## Calculated density of states near the Fermi level, maximum atomic spin moment and density for crystals of three elements

Listed below are 10 crystals of three elements together with their density of states near the Fermi level, maximum atomic spin moment and density, each obtained from a PBE calculation in VASP.

```
crystal,DOS within 0.2 eV of the Fermi level (states/eV per atom),max. spin moment of an atom (μB),density (g/cm³)
CoNi6Pt (P4/mmm),1.50,1.83,10.88
YFe2Sb2 (I4/mmm),0.69,2.60,7.06
MnFeNi2 (Pmmm),0.86,3.33,8.00
Ni2AuIr (Pmmm),1.48,0.32,15.45
Mn2AsP (Pmc2_1),0.52,1.71,6.83
Fe2CoNi (Cmmm),0.91,2.61,8.41
Mn4CoNi5 (P4/mmm),0.91,3.56,7.80
InCo4Bi (P-6m2),1.69,1.44,10.48
FeNiGe2 (Pmc2_1),0.77,1.20,7.92
Fe4PdPt3 (Cmmm),0.66,2.94,13.62
```

In this table the density and the maximum atomic spin moment vary without any obvious connection to one another.

As a rule, volumes obtained with PBE are slightly above measured values, leaving densities slightly below them.